## Elastic constant C12, elastic constant C33, Poisson's ratio and Young's modulus results for crystals of space group P3m1

The following elastic constant C12, elastic constant C33, Poisson's ratio and Young's modulus values were obtained from UPET calculations with PET-OMAD-S. The set comprised 21 crystals of space group P3m1.

```
crystal     C12 (GPa)  C33 (GPa)  Poisson's ratio  Young's modulus (GPa)
ScAl2N3        112.86        362             0.31                  195.1
AgGaS2          67.42        182             0.42                   36.4
InBSb2          34.65        132             0.33                   57.6
BeCd3TeSe3      40.39        104             0.35                   48.0
TaNb5CN5       176.30        428             0.30                  343.5
InCuAu2Sb       94.39        130             0.44                   30.6
CuAuSnBi        66.81        133             0.36                   65.1
InAgSn          46.14         92             0.41                   32.2
SiSn            39.75        107             0.29                   71.5
MgCdTe2         31.82         62             0.36                   32.5
Cd2HgSeS2       45.66         87             0.38                   41.9
InAg4Au2Sn      84.45        145             0.43                   43.0
Hf2VCN2        138.60        413             0.24                  390.6
Si2Ge3C         51.56        201             0.26                  128.5
AlIn3Sb3P       35.02         94             0.30                   57.4
Be5CdTe3S3      36.93        147             0.29                   82.9
Zr3Hf2NbN6     154.15        457             0.25                  361.6
Ge9Sn4C3        46.82        156             0.29                   93.2
HfWC           116.16        406             0.30                  266.0
NbSiGeC        137.46        236             0.32                  132.0
TaWN           207.77        439             0.36                  247.2
```

- As a rule, where the elastic constant C33 was higher, the elastic constant C12 was higher too.
- Against the tendency, InBSb2 shows a higher elastic constant C33 than InAgSn (132 GPa vs. 92 GPa), while its elastic constant C12 is lower (34.65 GPa vs. 46.14 GPa).
- The highest elastic constant C12 in the table belonged to TaWN, at 207.77 GPa, and the lowest to MgCdTe2, at 31.82 GPa.